Volume per atom and density across crystals of space group P1

For 9 crystals of space group P1 I calculated the volume per atom and density with MACE-MPA-0+D3(BJ), using MACE 0.3.16, and collected the results below. No calculation is behind the mean atomic mass. It is read off the formula.

```
crystal,volume per atom (Å³),mean atomic mass (u),density (g/cm³)
Mg3ZnSi4N8,10.541,22.7,3.571
TiVP4O14,13.092,22.3,2.833
Mg3ZnSi4P8,20.144,31.2,2.568
NaLiY2S4,20.633,42.0,3.380
WTeS,21.715,114.5,8.756
Mg3ZnSi4As8,22.988,53.1,3.837
SnSeS,23.806,76.6,5.342
Al4Ga2Sb3AsP2,24.371,62.5,4.256
In2CdSeS3,26.265,73.9,4.671
```

On the whole, density goes up with mean atomic mass: where the mean atomic mass is higher, the density tends to be higher too. Compare Mg3ZnSi4P8 and Mg3ZnSi4N8: Mg3ZnSi4P8 has a mean atomic mass of 31.2 u and Mg3ZnSi4N8 one of 22.7 u, so Mg3ZnSi4P8 has the higher mean atomic mass. Its density is lower, though: 2.568 g/cm³ for Mg3ZnSi4P8, 3.571 g/cm³ for Mg3ZnSi4N8. Why is Mg3ZnSi4P8 less dense than Mg3ZnSi4N8 when its atoms are heavier? They take up more room, 20.144 Å³ per atom compared with 10.541 Å³. Since density is the mean atomic mass divided by the volume per atom, that is enough to explain it. Mean density: 5.537 g/cm³ for the 4 crystals that contain sulfur, 3.413 g/cm³ for all others.